For 9 crystals that contain copper, the longitudinal speed of sound, elastic constant C11 and bulk modulus given here were computed with EAM, using LAMMPS.

| crystal | structure | longitudinal speed of sound (km/s) | C11 (GPa) | bulk modulus (GPa) |
|---|---|---|---|---|
| Co2Ni2Cu | R-3m | 5.4 | 289.46 | 164.80 |
| Co7Cu | P4/mmm | 5.3 | 277.63 | 167.03 |
| Cu7Au | P-6m2 | 3.8 | 154.56 | 117.92 |
| Al3Cu | Cu3Au type | 6.4 | 142.38 | 103.77 |
| NiCuPt | P3m1 | 4.0 | 259.49 | 164.93 |
| Cu3AgPt2 | P3m1 | 3.8 | 241.24 | 144.86 |
| FeCo2Cu | P4/mmm | 5.0 | 171.40 | 143.55 |
| Ta7Cu6 | R-3m | 3.5 | 209.22 | 132.96 |
| Co2NiCu | P-6m2 | 5.3 | 262.75 | 157.57 |

No crystal here exceeds Co7Cu in bulk modulus, and none falls below Al3Cu, whose value of 103.77 GPa compares with 167.03 GPa for Co7Cu. As a rule, though with exceptions, a crystal whose elastic constant C11 is higher also has a higher bulk modulus.

Compare Co2Ni2Cu with Co7Cu. The former has the higher elastic constant C11, 289.46 GPa against 277.63 GPa, but its bulk modulus is lower, 164.80 GPa against 167.03 GPa. Separating out the 3 crystals that contain nickel gives a mean bulk modulus of 162.43 GPa for that group and 135.02 GPa for the remainder.